The table lists effective hole mass and mean nearest-neighbour distance for 18 crystals of space group Pm that contain phosphorus, all calculated with r2SCAN in VASP.

```
crystal        hole mass (mₑ)  mean nearest-neighbour distance (Å)
AlIn5As5P                0.10                                2.566
Al3Ga2InP6               0.33                                2.373
Nb2VPO10                 4.34                                1.749
B12BiSb2As3P6            0.26                                2.034
In2AsP                   0.10                                2.580
Ga2In2SbAsP2             0.12                                2.462
Al6Sb5P                  0.22                                2.573
Al8Sb3As2P3              0.27                                2.441
Al7InSb3As2P3            0.25                                2.452
Al6Sb2As3P               0.26                                2.474
TaNb2PO10                1.93                                1.768
AlGaInBP4                0.27                                2.207
Al4Sb2AsP                0.24                                2.476
Ga4SbAsP2                0.19                                2.414
AlIn7AsP7                0.20                                2.509
Al3InSbAsP2              0.25                                2.438
Al4PN3                   0.39                                1.944
Al3GaSb2AsP              0.26                                2.473
```

- On the whole, a larger mean nearest-neighbour distance went with a smaller effective hole mass in this table.
- The comparison of Al6Sb2As3P with Ga4SbAsP2 ran the other way. With 2.474 Å against 2.414 Å, Al6Sb2As3P had the larger mean nearest-neighbour distance, yet its effective hole mass of 0.26 mₑ was larger than the 0.19 mₑ of Ga4SbAsP2.
- The tendency also failed for Al6Sb5P compared with Ga2In2SbAsP2: the mean nearest-neighbour distance was 2.573 Å for Al6Sb5P and 2.462 Å for Ga2In2SbAsP2, so Al6Sb5P had the larger mean nearest-neighbour distance, but the effective hole mass of Al6Sb5P (0.22 mₑ) was larger than that of Ga2In2SbAsP2 (0.12 mₑ).
- Although Nb2VPO10 and TaNb2PO10 were close in mean nearest-neighbour distance (1.749 Å, 1.768 Å), their effective hole mass was not: 4.34 mₑ for Nb2VPO10, 1.93 mₑ for TaNb2PO10.
- At the top of the range in mean nearest-neighbour distance stood In2AsP with 2.580 Å, and at the bottom Nb2VPO10 with 1.749 Å.

Whether every crystal listed here can actually be made was not established by these calculations. Some are known only as calculated structures.